Calculated volume per atom and density of states near the Fermi level of crystals that contain carbon

The volume per atom and density of states near the Fermi level shown here for 12 crystals that contain carbon were not measured but calculated, with rev-vdW-DF2 as implemented in VASP.

\begin{tabular}{lrrr}
\hline
crystal & structure & volume per atom (Å³) & DOS within 0.2 eV of the Fermi level (states/eV per atom) \\
\hline
AlFe3C & Pm-3m & 10.44 & 1.003 \\
Si2SnPbC2 & P3m1 & 16.86 & 0.294 \\
Si4GeSnC4 & R3m & 13.41 & 0.163 \\
BeSnTeC & R3m & 18.08 & 0.567 \\
NbPC & R-3m & 13.08 & 0.509 \\
V2GeSnC2 & P3m1 & 15.73 & 0.780 \\
GePb5C4 & P3m1 & 21.36 & 0.221 \\
V2Ge2SnC & P3m1 & 17.10 & 0.750 \\
HfC & P3m1 & 14.18 & 0.338 \\
Ge3Sn2C3 & P3m1 & 16.39 & 0.316 \\
SiC & rock salt & 8.34 & 0.151 \\
GePb3C6 & R3m & 14.70 & 0.193 \\
\hline
\end{tabular}

The values in the table gave no indication that the volume per atom depended on the density of states near the Fermi level in a systematic way. The volume per atom ranged from 8.34 Å³ for SiC to 21.36 Å³ for GePb5C4. A mean volume per atom of 17.64 Å³ was found for the 3 crystals that contain lead, and one of 14.08 Å³ for the rest.